This record gives calculated maximum shift of a host atom, outward shift of the neighbours and defect formation energy for 10 point defects in crystals that contain antimony. The calculations were run in VASP with PBEsol.

```
crystal      crystal structure                                                       defect  max. shift of a host atom (Å)  mean outward shift of neighbours (Å)  defect formation energy (eV)
NaSbTeSe                   R3m                          Se-on-Sb antisite, cell of 28 atoms                          0.186                                 0.074                         1.700
BiSbTe3                      –                   Te-on-Bi antisite, sheet, cell of 20 atoms                          0.454                                 0.026                         1.150
Al3Ga2Sb5                 Imm2                          Al-on-Ga antisite, cell of 30 atoms                          0.016                                 0.015                         0.016
Ta2NbSbO10                  Cm                    O vacancy (site 5 of 8), cell of 27 atoms                          2.478                                -0.002                         2.057
Ga7SbAs5P                  R3m             P-on-As antisite (site 3 of 5), cell of 42 atoms                          0.071                                -0.070                        -0.108
GaIn4SbAs4                 R3m            Ga-on-In antisite (site 1 of 4), cell of 30 atoms                          0.153                                -0.133                        -0.103
Bi3SbTe3Se3                  –  Te vacancy (next to 5 Bi and 1 Sb), sheet, cell of 19 atoms                          0.335                                -0.151                         1.743
BaAg4Sb2                  R-3m                   Ag vacancy (7-fold site), cell of 27 atoms                          0.257                                -0.167                         0.444
GaInSbAs                   R3m                          Ga-on-Sb antisite, cell of 28 atoms                          0.176                                -0.168                         1.318
AlGa5Sb6                  C222                   Ga vacancy (site 3 of 3), cell of 23 atoms                          0.344                                -0.309                         2.052
```

Sorting the entries by outward shift of the neighbours did not bring any order into the defect formation energy. The outward shift of the neighbours was largest for the Se-on-Sb antisite in NaSbTeSe (0.074 Å) and smallest for the Ga vacancy in AlGa5Sb6 (-0.309 Å).

Each defect was neutral, and the pure elements served as the reservoir for exchanged atoms in the energies.